# Distance to the site's neighbours, change in volume per atom and substitution energy in a set of point defects in crystals that contain titanium

For 7 point defects in crystals that contain titanium, the distance to the site's neighbours, change in volume per atom and substitution energy were calculated with PET-MAD-S 1.6 using UPET, and the results are collected in the table below.

| crystal | crystal structure | defect | mean distance to neighbours (Å) | change in volume (%) | substitution energy (eV) |
|---|---|---|---|---|---|
| TiSiC2 | P6_3mc | Nb-doped, cell of 32 atoms | 2.0329 | 0.75 | 0.6 |
| Ti2NbN3 | I4/mmm | Ta-doped, cell of 30 atoms | 2.1138 | 0.05 | 0.0 |
| ZrTiN2 | P-6m2 | W-doped, cell of 36 atoms | 2.1737 | -1.15 | 3.0 |
| HfTi2N3 | P-3m1 | Zr-doped, cell of 24 atoms | 2.2424 | 0.29 | 0.1 |
| TiTa3C3 | R3m | Sc-doped, cell of 28 atoms | 2.2908 | 0.71 | -0.1 |
| Ti2P | P-62m | S-doped, cell of 27 atoms | 2.6105 | -0.45 | 0.1 |
| Ti2Pd | I4/mmm | Nb-doped, cell of 27 atoms | 2.9538 | 0.40 | 0.4 |

The largest change in volume per atom in the table belongs to Nb-doped TiSiC2 (0.75 %). The smallest change in volume per atom belongs to W-doped ZrTiN2 (-1.15 %). No clear relationship between the change in volume per atom and the substitution energy emerges from this table. Averaged over the 3 crystals that contain nitrogen, the change in volume per atom is -0.27 %. For the remaining crystals the average is 0.35 %. The defects considered carry no charge. Their energies assume that atoms are exchanged with the pure elements.